Calculations with PBE in VASP were carried out for 12 crystals that contain hafnium, and the resulting Poisson's ratio, band gap, bulk modulus and Debye temperature are tabulated below.

| crystal | structure | Poisson's ratio | band gap (eV) | bulk modulus (GPa) | elastic Debye temperature (K) |
|---|---|---|---|---|---|
| RbKHfCl6 | F-43m | 0.2846 | 4.139 | 11 | 140 |
| ZrHfGe2 | P4/mmm | 0.3143 | 0.000 | 114 | 291 |
| HfGeN2O | Cc | 0.3394 | 3.340 | 91 | 311 |
| HfP | rock salt | 0.2702 | 0.000 | 147 | 364 |
| Hf2CO | R-3m | 0.2675 | 0.000 | 205 | 424 |
| Hf5SiN8 | F-43m | 0.2936 | 1.069 | 224 | 473 |
| HfSiCN | P4/mmm | 0.2601 | 0.000 | 195 | 532 |
| Hf5C2N3 | R-3m | 0.2083 | 0.000 | 256 | 538 |
| HfGeO4 | P2_1/c | 0.2772 | 2.393 | 204 | 549 |
| HfNbN2 | P-6m2 | 0.2598 | 0.000 | 286 | 568 |
| HfTaC2 | P4/mmm | 0.2017 | 0.000 | 283 | 571 |
| HfTa2C3 | I4/mmm | 0.2112 | 0.000 | 296 | 571 |

- Where the Debye temperature is higher, the Poisson's ratio is usually lower.
- An exception is HfGeN2O: its Debye temperature is higher than that of RbKHfCl6 (311 K against 140 K), yet its Poisson's ratio is higher (0.3394 against 0.2846).
- A Poisson's ratio of 0.3394 is calculated for HfGeN2O, the highest value in the table. The lowest, 0.2017, belongs to HfTaC2.
- The Debye temperature of HfNbN2 (568 K) is close to that of HfTaC2 (571 K), while the Poisson's ratio differs markedly: 0.2598 against 0.2017.

Whether all of these crystals can be made is not shown by calculations of this kind. Some of them exist only on paper.